A survey of films with (11-20) faces that contain chlorine by calculated ionisation energy and minimum direct gap

The table below collects the calculated ionisation energy and minimum direct gap of 6 films with (11-20) faces that contain chlorine, obtained with LDA in GPAW 26.7.0.

| crystal | crystal structure | film | ionisation energy (eV) | minimum direct gap (eV) |
|---|---|---|---|---|
| K2BrCl(11-20) | R-3m | 6.6 Å | 5.73 | 3.857 |
| Ba2PCl(11-20) | R-3m | 11.4 Å | 3.20 | 0.681 |
| CsICl2(11-20) | R-3m | 6.0 Å | 6.19 | 2.404 |
| Cs2ICl(11-20) | R-3m | 10.0 Å | 5.28 | 3.598 |
| K2ICl(11-20) | R-3m | 11.4 Å | 5.53 | 3.615 |
| Na2BrCl(11-20) | R-3m | 8.0 Å | 6.27 | 3.888 |

A larger minimum direct gap is, for the most part, accompanied by a higher ionisation energy. One exception is K2ICl(11-20): its minimum direct gap is larger than that of CsICl2(11-20) (3.615 eV against 2.404 eV), yet its ionisation energy, 5.53 eV, is lower than that of CsICl2(11-20), 6.19 eV.